## Crystals of four elements: calculated net spin moment per atom and mean nearest-neighbour distance

The table below lists the net spin moment per atom and mean nearest-neighbour distance of 13 crystals of four elements. All values were calculated with PBE in Quantum ESPRESSO 7.5.

| crystal | net moment per atom (μB) | mean nearest-neighbour distance (Å) |
|---|---|---|
| TiCoNiAg (P4mm) | 0.03 | 2.5509 |
| Na2Ti2Sb2O (I4/mmm) | 0.06 | 2.6020 |
| LiTi4TlO8 (F-43m) | 0.06 | 2.0657 |
| RuWCN (Pmm2) | 0.09 | 2.1578 |
| Y2AlFeO6 (Fm-3m) | 0.10 | 2.0090 |
| SrLiTiH6 (F-43m) | 0.11 | 1.9700 |
| CsNiP3O9 (R3) | 0.14 | 1.6801 |
| Cs2VBiO4 (C2) | 0.25 | 2.1963 |
| K2NaCrF6 (Fm-3m) | 0.30 | 2.1737 |
| SrFeSiO2 (P4/mmm) | 0.51 | 2.2695 |
| CrFeNi2P2 (P-62m) | 0.57 | 2.2559 |
| Li2NbMnO4 (Imma) | 0.59 | 2.0836 |
| LiMnPO4 (Fdd2) | 0.71 | 1.7068 |

The net spin moment per atom did not follow the mean nearest-neighbour distance in any recognizable way among these crystals. The mean nearest-neighbour distance was almost equal for CsNiP3O9 (1.6801 Å) and LiMnPO4 (1.7068 Å), whereas the net spin moment per atom was 0.14 μB for the former and 0.71 μB for the latter. Among these crystals, CsNiP3O9 had the smallest mean nearest-neighbour distance (1.6801 Å) and Na2Ti2Sb2O the largest (2.6020 Å).